How crystals that contain oxygen compare in minimum direct gaps

For 6 crystals that contain oxygen, we calculated the minimum direct gaps with DD-RSH-CAM, using VASP 6.6.1, and gathered the results in the table. The structures themselves were not relaxed in these calculations. That step had been done earlier with HSE06. The mean atomic mass is simply worked out from the formula, not calculated like the other properties.

| crystal | structure | mean atomic mass (u) | minimum direct gap (eV) |
|---|---|---|---|
| TiSnO4 | I-4m2 | 38 | 5.66 |
| Li8ZrSnO8 | Amm2 | 22 | 6.96 |
| Ca2ZrO4 | I4/mmm | 34 | 6.36 |
| SrTiO3 | R-3c | 37 | 4.26 |
| NaO | P4_2/mnm | 19 | 7.01 |
| CaNbNO2 | P4mm | 36 | 4.21 |

Of all the crystals here, NaO has the largest minimum direct gap (7.01 eV) and CaNbNO2 the smallest (4.21 eV). There is a clear tendency here for a higher mean atomic mass to come with a smaller minimum direct gap. The trend does not hold for TiSnO4 and CaNbNO2. With 38 u against 36 u, TiSnO4 is the one whose mean atomic mass is higher, but its minimum direct gap is larger (5.66 eV against 4.21 eV).